The table below lists the minimum direct gaps of 6 crystals of space group Cmc2_1, calculated with PBE in GPAW. The geometries were not relaxed in these calculations but taken from an earlier relaxation with rev-vdW-DF2. The mean atomic mass listed in the table is not a calculated result. It follows directly from the chemical formula.

```
crystal     mean atomic mass (u)  minimum direct gap (eV)
GeSnO2                     55.83                    2.098
Sn2SbS2Cl3                 66.21                    0.996
SnO                        67.35                    1.619
Sn2SbS2Br3                 82.88                    0.901
Sn2SbS2I3                 100.50                    0.686
HfGeTe4                   126.92                    0.262
```

Crystals with a higher mean atomic mass tend to have a smaller minimum direct gap. SnO and Sn2SbS2Cl3 run against this tendency. SnO has the higher mean atomic mass of the two (67.35 u against 66.21 u), yet its minimum direct gap is larger (1.619 eV against 0.996 eV).

GeSnO2 shows the largest minimum direct gap, 2.098 eV, whereas HfGeTe4 shows the smallest, 0.262 eV. For Sn2SbS2Cl3 0.996 eV, Sn2SbS2Br3 0.901 eV, Sn2SbS2I3 0.686 eV, which differ only by one element taken down its group, the minimum direct gap falls from each member to the next.